## Volume per atom, transverse speed of sound and minimum optical phonon frequency for a set of crystals of four elements

Below you will find 18 crystals of four elements, together with their volume per atom, transverse speed of sound and minimum optical phonon frequency. These numbers were calculated using UPET 0.3.1 and PET-MAD-S 1.6.

```
crystal              volume per atom (Å³)  transverse speed of sound (km/s)  min. optical phonon at Γ (cm⁻¹)
MgZnSnSe4 (I-4)                      27.2                               2.0                            74.34
Nb2V2CN3 (Cmmm)                      10.0                               4.1                           131.55
Zr4HfV2N7 (Cm)                       11.2                               4.0                            95.42
BaLaAuSi3 (Amm2)                     24.1                               2.4                            39.84
ZrTi2Nb2N5 (R3m)                     10.6                               3.8                           103.99
Zn2Hg3Te4Se (Imm2)                   31.4                               1.6                            23.07
W2Mo2BP (P2_1)                       14.0                               3.3                            97.64
YAl4GaN6 (Cm)                        11.7                               4.6                           106.26
NbInS2O2 (Cmmm)                      16.5                               3.2                           -73.11
AlGa2SbP2 (P3m1)                     23.0                               3.1                            56.43
LiIn3Sb2Te2 (P-4m2)                  34.0                               1.7                            37.85
AlInBiAs (P3m1)                      30.3                               2.0                            38.96
AlCuAgIr (P3m1)                      14.4                               2.5                            62.00
Cu3Ag2PdSn2 (Pm)                     15.9                               1.7                            54.51
Al2GaBSb4 (Cm)                       26.2                               2.7                            55.44
HfTiPC (P3m1)                        13.9                               3.3                           179.65
Al3In2AsP4 (R3m)                     23.0                               3.2                            43.66
Sc2AlIn3N6 (C2/m)                    11.4                               4.3                           136.96
```

There is a tendency here: the larger the volume per atom, the lower the transverse speed of sound. It does not hold for every pair. Not every pair follows this. The transverse speed of sound of Al2GaBSb4 (2.7 km/s) is higher than that of Cu3Ag2PdSn2 (1.7 km/s), even though Al2GaBSb4 has a larger volume per atom, 26.2 Å³ against 15.9 Å³.

When a phonon frequency in this table is negative, it should be read as imaginary. A beginner can take this as a simple rule: an imaginary frequency means the structure is not stable in the form shown. These results do not show whether each crystal can be made in practice, and some of them are known only on paper.